## Calculated band gaps: crystals of space group R-3

Calculated band gaps are given here for 12 crystals of space group R-3. The method is r2SCAN, and the program is GPAW 26.7.0. The mean atomic mass is not a calculated result. It follows from the formula.

| crystal | band gap (eV) | mean atomic mass (u) |
|---|---|---|
| RbAsF6 | 6.517 | 34.3 |
| NaNbO3 | 4.567 | 32.8 |
| Ba2SrWO6 | 3.444 | 64.2 |
| TiZnO3 | 3.464 | 32.2 |
| Ga2S3 | 0.808 | 47.1 |
| Sn | 0.000 | 118.7 |
| KAuC2N2 | 2.870 | 48.0 |
| Al6WO12 | 3.507 | 28.3 |
| La2MgWO6 | 0.324 | 58.2 |
| Mg6TeSO12 | 3.768 | 24.9 |
| LuSbO3 | 3.432 | 68.9 |
| BaSnF6 | 6.468 | 46.3 |

- The band gap ranges from 0.000 eV for Sn to 6.517 eV for RbAsF6.
- A larger band gap mostly goes with a lower mean atomic mass. This is a tendency, not a strict rule.
- One exception is RbAsF6. Its band gap of 6.517 eV exceeds the 3.507 eV of Al6WO12. Its mean atomic mass, 34.3 u, is nevertheless higher than the 28.3 u of Al6WO12.